Crystals that contain phosphorus: formation energy, mean nearest-neighbour distance and density

The table lists the formation energy, mean nearest-neighbour distance and density of 11 crystals that contain phosphorus. All values were calculated with PET-OMat-S in UPET 0.3.1.

```
crystal	structure	formation energy (eV/atom)	mean nearest-neighbour distance (Å)	density (g/cm³)
Li3Be4AgP4	I4mm	-0.4705	2.34	2.98
Al2GaAsP2	Cm	-0.5027	2.40	3.31
AlSbAsP	R3m	-0.0818	2.52	3.85
Al3Sb3As5P	P3m1	-0.0472	2.54	4.07
Y2Sc2AlPN4	Imm2	-1.4085	2.22	4.28
CaNi2P2	I4/mmm	-0.8659	2.43	5.09
MgAgP	P-62m	-0.2867	2.64	5.09
YAg2P2	I4/mmm	-0.4349	2.64	6.44
Co8PN	P-42m	0.2533	1.98	7.33
TaNb3AsP3	Cm	-0.8799	2.55	7.88
W2PN3	Cm	-0.1923	1.74	10.88
```

There is no clear connection between the mean nearest-neighbour distance and the formation energy in these data. The mean nearest-neighbour distance of AlSbAsP is 2.52 Å, close to the 2.55 Å of TaNb3AsP3. The formation energy, however, is -0.0818 eV/atom for AlSbAsP and -0.8799 eV/atom for TaNb3AsP3.